## Point defects in crystals that contain zinc compared by maximum shift of a host atom and defect formation energy

The table below lists 11 point defects in crystals that contain zinc with their maximum shift of a host atom and defect formation energy, all of them calculated with SevenNet-l3i5 in SevenNet.

| crystal | crystal structure | defect | max. shift of a host atom (Å) | defect formation energy (eV) |
|---|---|---|---|---|
| MgZnO2 | C2 | Mg-on-Zn antisite (site 2 of 3), cell of 36 atoms | 0.0 | -2.3 |
| Zn2GeSnO6 | R3 | Li interstitial, cell of 41 atoms | 0.4 | -1.1 |
| CaZn2P2 | P-3m1 | Ca-on-Zn antisite, cell of 30 atoms | 0.2 | -0.5 |
| Cu2ZnSnS4 | I-4 | H interstitial, cell of 33 atoms | 0.5 | 0.5 |
| ZnCdTe2 | R3m | Te vacancy (next to 3 Cd and 1 Zn), cell of 27 atoms | 0.9 | 2.0 |
| ZnPt3O6 | Cmmm | Pt vacancy (4-fold site), cell of 29 atoms | 0.3 | 2.2 |
| ZnS | P6_3mc | Zn interstitial, cell of 33 atoms | 0.1 | 2.2 |
| MgZn4Cd3O8 | P3m1 | O vacancy (next to 3 Cd and 1 Zn), cell of 31 atoms | 0.3 | 2.4 |
| MgZn4O5 | R3m | Zn interstitial, cell of 31 atoms | 0.7 | 3.1 |
| ZnGaTlO4 | R3m | Tl-on-Ga antisite, cell of 28 atoms | 0.2 | 3.5 |
| Mg5ZnO6 | Amm2 | O vacancy (site 5 of 6), cell of 47 atoms | 0.4 | 5.6 |

If you run down the column, the O vacancy in Mg5ZnO6 has the highest defect formation energy at 5.6 eV, and the Mg-on-Zn antisite in MgZnO2 has the lowest at -2.3 eV. If you try to line up the defect formation energies against the maximum shifts of a host atom, no clear pattern comes out for these crystals. Here the defects carry no charge, and their energies assume atoms are exchanged with the pure elements.